Single layers: band gap and mean nearest-neighbour distance

Each row of the table is one of 14 single layers. The columns give the band gap and mean nearest-neighbour distance. These are results of PBE calculations in GPAW.

| crystal | band gap (eV) | mean nearest-neighbour distance (Å) |
|---|---|---|
| Hf3GeSe6S2 | 0.000 | 2.60 |
| InAsS4 | 0.000 | 2.46 |
| NbVS4 | 0.000 | 2.41 |
| Re2Se3S | 0.000 | 2.46 |
| Bi6Te6Se2S | 1.044 | 3.01 |
| AlP | 2.287 | 2.28 |
| NiTe | 0.000 | 2.50 |
| Al6TeSe3S2 | 1.997 | 2.44 |
| TaTe2 | 0.000 | 2.81 |
| HfNbTe2Se2 | 0.000 | 2.70 |
| NbBrN | 0.000 | 2.29 |
| GaIn3Te2SeS | 1.315 | 2.61 |
| Ga3P2N | 0.824 | 2.03 |
| TaIrTe4 | 0.000 | 2.71 |

The largest mean nearest-neighbour distance in the table belongs to Bi6Te6Se2S, at 3.01 Å. The smallest belongs to Ga3P2N, at 2.03 Å. The band gap does not tell us much about the mean nearest-neighbour distance here.